Calculated values of the mean nearest-neighbour distance, density of states near the Fermi level and surface energy are reported here for 12 films with (100) faces that contain silicon. All calculations used PBEsol as implemented in the unnamed code.

```
crystal	crystal structure	film	mean nearest-neighbour distance (Å)	DOS within 0.2 eV of the Fermi level (states/eV per atom)	surface energy (J/m²)
HfNi2Si2(100)	I4/mmm	9.3 Å	2.335	0.7	2.5
ZrPtSi2(100)	Pmn2_1	4.1 Å	2.499	0.5	1.5
Ti2NiPtSi2(100)	Pmn2_1	5.6 Å	2.384	1.0	2.7
LaCoSi(100)	P4/nmm	8.0 Å	2.437	0.6	1.3
ZrSi(100)	Pnma	3.5 Å	2.546	0.9	2.5
LaFeSi(100)	P4/nmm	8.1 Å	2.431	1.3	1.5
Co5Si3Ge2(100)	C2/m	6.0 Å	2.301	0.6	0.8
CoRuSi2(100)	P2_1	4.6 Å	2.308	0.9	2.8
ThGaSi(100)	I-4m2	6.2 Å	2.644	0.6	1.4
ZrTiSi2Ge2(100)	C2	4.4 Å	2.530	0.6	1.5
CoNiSi2(100)	P2_1	13.2 Å	2.261	0.3	2.2
TiTaSi4(100)	Amm2	7.1 Å	2.467	0.5	2.0
```

In terms of mean nearest-neighbour distance, ThGaSi(100) (2.644 Å) and CoNiSi2(100) (2.261 Å) mark the two ends of the range. Comparing mean nearest-neighbour distance with surface energy across the table reveals no clear trend. With mean nearest-neighbour distance values of 2.301 Å and 2.308 Å, Co5Si3Ge2(100) and CoRuSi2(100) are close in this respect. Their surface energy, however, is 0.8 J/m² and 2.8 J/m² respectively.